Ionisation energy and band gap of films that contain arsenic

The table lists the ionisation energy and band gap of 10 films that contain arsenic, calculated with PBE in GPAW.

```
crystal           crystal structure    film  ionisation energy (eV)  band gap (eV)
AlGaSbAs(11-20)                 R3m   6.3 Å                    4.94          0.153
Al4As3P(010)                     Cm   6.0 Å                    5.40          0.345
Li2Zn2AsP(11-20)                R3m   6.2 Å                    4.21          0.746
CaZn2As2(10-11)               P-3m1   9.7 Å                    4.66          0.777
AlInAs2(11-20)                  R3m   8.4 Å                    5.17          1.247
Al3AsP2(11-20)                 P3m1   7.9 Å                    5.60          1.304
Al6As5P(10-10)                 P31m  18.1 Å                    5.34          1.505
Al3SbAs2(11-20)                P3m1   4.2 Å                    5.45          1.764
Al4As3F3(010)                    Cm   7.9 Å                    5.67          1.861
ScAsO4(110)                I4_1/amd   7.2 Å                    7.80          3.138
```

On the whole, the band gap and the ionisation energy rise together: where the band gap is larger, the ionisation energy is mostly higher too. The trend does not hold everywhere. Compared with AlGaSbAs(11-20), Li2Zn2AsP(11-20) has a larger band gap (0.746 eV against 0.153 eV), but its ionisation energy is lower (4.21 eV against 4.94 eV). CaZn2As2(10-11) and Al4As3P(010) also go against the trend. CaZn2As2(10-11) has the larger band gap of the two, 0.777 eV against 0.345 eV, and still its ionisation energy is lower, with 4.66 eV for CaZn2As2(10-11) and 5.40 eV for Al4As3P(010).